The table covers 19 titanium-doped crystals. Its columns give the substitution energy and density of states near the Fermi level, as calculated with PBEsol in VASP 6.6.1.

```
crystal    crystal structure                      defect  substitution energy (eV)  DOS within 0.4 eV of the Fermi level (states/eV per atom)
YSc2N3                 P-3m1  Ti-doped, cell of 36 atoms                     -0.26                                                       0.07
ScN                rock salt  Ti-doped, cell of 32 atoms                      0.04                                                       0.08
Hf4C3N                 Pm-3m  Ti-doped, cell of 32 atoms                      0.61                                                       0.20
Hf4WC5                  R-3m  Ti-doped, cell of 30 atoms                      0.40                                                       0.20
ZrHf2CN2              I4/mmm  Ti-doped, cell of 30 atoms                      0.10                                                       0.23
ZrTaC2                  R-3m  Ti-doped, cell of 28 atoms                     -0.32                                                       0.27
ZrTaNb2N4               P3m1  Ti-doped, cell of 32 atoms                     -1.09                                                       0.27
ZrN                NiAs type  Ti-doped, cell of 36 atoms                      0.56                                                       0.27
Zr3VC4                 Pm-3m  Ti-doped, cell of 32 atoms                     -1.62                                                       0.30
Zr5HfN6                  P-1  Ti-doped, cell of 24 atoms                      0.44                                                       0.33
ZrNb3C4                 R-3m  Ti-doped, cell of 32 atoms                      0.19                                                       0.34
VWN2                    Pmm2  Ti-doped, cell of 32 atoms                     -1.33                                                       0.41
VBO3                    R-3c  Ti-doped, cell of 40 atoms                     -1.65                                                       0.43
AlFe2O4               spinel  Ti-doped, cell of 28 atoms                     -0.71                                                       0.45
MnPd2                   Pnma  Ti-doped, cell of 24 atoms                     -1.49                                                       0.53
VC                 rock salt  Ti-doped, cell of 32 atoms                     -0.78                                                       0.54
Hf5GaSn3            P6_3/mcm  Ti-doped, cell of 36 atoms                      0.04                                                       0.56
LiSc2Pt              Heusler  Ti-doped, cell of 32 atoms                      0.75                                                       0.69
Zr2V3Fe                 R-3m  Ti-doped, cell of 24 atoms                      0.01                                                       0.98
```

Ti-doped LiSc2Pt has the highest substitution energy in the table (0.75 eV). The lowest belongs to Ti-doped VBO3 (-1.65 eV). No clear link between the substitution energy and the density of states near the Fermi level appears in these data. The mean substitution energy is -1.07 eV for the 5 crystals that contain vanadium. It is -0.05 eV for the rest. The energies refer to neutral defects, with atoms exchanged with the pure elements.